Table of effective electron mass, maximum zone-centre phonon frequency without LO shift and effective hole mass for crystals of two elements

Listed in this table are 7 crystals of two elements, together with their effective electron mass, maximum zone-centre phonon frequency without LO shift and effective hole mass. All values were calculated with LDA using CP2K 2026.2.

```
crystal,structure,electron mass (mₑ),"max. phonon at Γ, no LO shift (cm⁻¹)",hole mass (mₑ)
Sb2Te3,Pnma,0.173,166,2.23
Sb2Se3,Pnma,0.161,215,0.36
MoTe2,P6_3/mmc,0.478,292,1.20
CdS,wurtzite,0.102,302,0.28
Si2Ge,P-3m1,0.263,501,0.19
Si5Sn,Imm2,0.257,507,0.20
BP,zinc blende,0.303,828,0.28
```

The values of maximum zone-centre phonon frequency without LO shift lie between 166 cm⁻¹, found for Sb2Te3, and 828 cm⁻¹, found for BP. In general, a higher maximum zone-centre phonon frequency without LO shift is accompanied by a smaller effective hole mass, though the relation is not strict. An exception is found in BP and Si2Ge. The maximum zone-centre phonon frequency without LO shift of BP is higher (828 cm⁻¹ against 501 cm⁻¹), but its effective hole mass, at 0.28 mₑ, is larger than that of Si2Ge, at 0.19 mₑ.